Crystals of space group P3m1 that contain carbon, calculated lattice parameter a, formation energy and density

VASP 6.6.1 calculations with LDA gave the lattice parameter a, formation energy and density of the 12 crystals of space group P3m1 that contain carbon set out in the table. No calculation was needed for the mean atomic mass, which is fixed by the formula. Not all of these crystals need exist outside calculations. Some are purely hypothetical, and these results say nothing about whether they can be made.

```
crystal       mean atomic mass (u)  a (Å)  formation energy (eV/atom)  density (g/cm³)
SnGeSiC                       57.9   3.29                       0.443            5.526
Ta3VCN3                       81.0   2.90                      −1.220           13.273
TiMo3C4                       48.0   3.52                       0.052            6.975
Ti3Nb3C4                      47.0   3.07                      −0.596            6.369
ZrSi7C8                       24.0   3.11                      −0.162            3.675
TaNbCr2Al2C2                  57.0   2.96                      −0.348            7.661
GeSn2C                        80.5   3.87                       0.677            6.238
TaSi5C6                       32.8   3.11                      −0.099            5.022
TiAl2Mo3C2                    51.7   2.99                      −0.405            6.668
Ti3W3C2N4                     64.6   3.00                      −1.031           11.112
TaNbVC3                       60.1   3.07                      −0.575            9.864
TiTa5Al2C4                    87.9   3.07                      −0.674           11.398
```

Taken across the table, the crystals with the higher formation energy mostly show the larger lattice parameter a too. Compare TaNbCr2Al2C2 and TiTa5Al2C4. Although TaNbCr2Al2C2 has the higher formation energy (−0.348 eV/atom, with −0.674 eV/atom for TiTa5Al2C4), its lattice parameter a is smaller, at 2.96 Å against 3.07 Å. The lattice parameter a is largest for GeSn2C (3.87 Å) and smallest for Ta3VCN3 (2.90 Å).